### Computed lattice parameter c, minimum optical phonon frequency and maximum zone-centre phonon frequency without LO shift for crystals of space group Pmn2_1 that contain carbon

What follows is a set of 11 crystals of space group Pmn2_1 that contain carbon, with the lattice parameter c, minimum optical phonon frequency and maximum zone-centre phonon frequency without LO shift of each worked out by calculation with PET-OMat-S in UPET.

```json
[
  {"crystal": "ZrHfC", "c (Å)": 5.46, "min. optical phonon at Γ (cm⁻¹)": 51.39, "max. phonon at Γ, no LO shift (cm⁻¹)": 590.7},
  {"crystal": "Co2TeC", "c (Å)": 5.34, "min. optical phonon at Γ (cm⁻¹)": 97.10, "max. phonon at Γ, no LO shift (cm⁻¹)": 585.3},
  {"crystal": "Co2CS", "c (Å)": 5.14, "min. optical phonon at Γ (cm⁻¹)": 121.03, "max. phonon at Γ, no LO shift (cm⁻¹)": 636.0},
  {"crystal": "Ti2SiC", "c (Å)": 4.83, "min. optical phonon at Γ (cm⁻¹)": 169.62, "max. phonon at Γ, no LO shift (cm⁻¹)": 532.5},
  {"crystal": "Ir2B3C", "c (Å)": 4.71, "min. optical phonon at Γ (cm⁻¹)": 36.60, "max. phonon at Γ, no LO shift (cm⁻¹)": 1018.6},
  {"crystal": "ZnGeB2C", "c (Å)": 4.67, "min. optical phonon at Γ (cm⁻¹)": 44.45, "max. phonon at Γ, no LO shift (cm⁻¹)": 1188.0},
  {"crystal": "CdGeB2C", "c (Å)": 4.65, "min. optical phonon at Γ (cm⁻¹)": 19.53, "max. phonon at Γ, no LO shift (cm⁻¹)": 1125.3},
  {"crystal": "Os2B3C", "c (Å)": 4.64, "min. optical phonon at Γ (cm⁻¹)": -95.64, "max. phonon at Γ, no LO shift (cm⁻¹)": 898.4},
  {"crystal": "MgGeB2C", "c (Å)": 4.64, "min. optical phonon at Γ (cm⁻¹)": -68.53, "max. phonon at Γ, no LO shift (cm⁻¹)": 1144.9},
  {"crystal": "Ru2B3C", "c (Å)": 4.61, "min. optical phonon at Γ (cm⁻¹)": -117.94, "max. phonon at Γ, no LO shift (cm⁻¹)": 881.5},
  {"crystal": "HgGeB2C", "c (Å)": 4.53, "min. optical phonon at Γ (cm⁻¹)": 45.81, "max. phonon at Γ, no LO shift (cm⁻¹)": 989.8}
]
```

On the whole, crystals with a higher minimum optical phonon frequency also have a larger lattice parameter c, though the rule is not strict. The trend is not without exceptions. The minimum optical phonon frequency of Ti2SiC is higher than that of ZrHfC, 169.62 cm⁻¹ compared with 51.39 cm⁻¹, but the lattice parameter c of Ti2SiC is smaller: 4.83 Å against 5.46 Å. For minimum optical phonon frequency, Ti2SiC sits at the upper end of the table with 169.62 cm⁻¹ and Ru2B3C at the lower end with −117.94 cm⁻¹.

Where the table gives a negative phonon frequency, it is really reporting an imaginary one. The structure in this form is therefore not stable.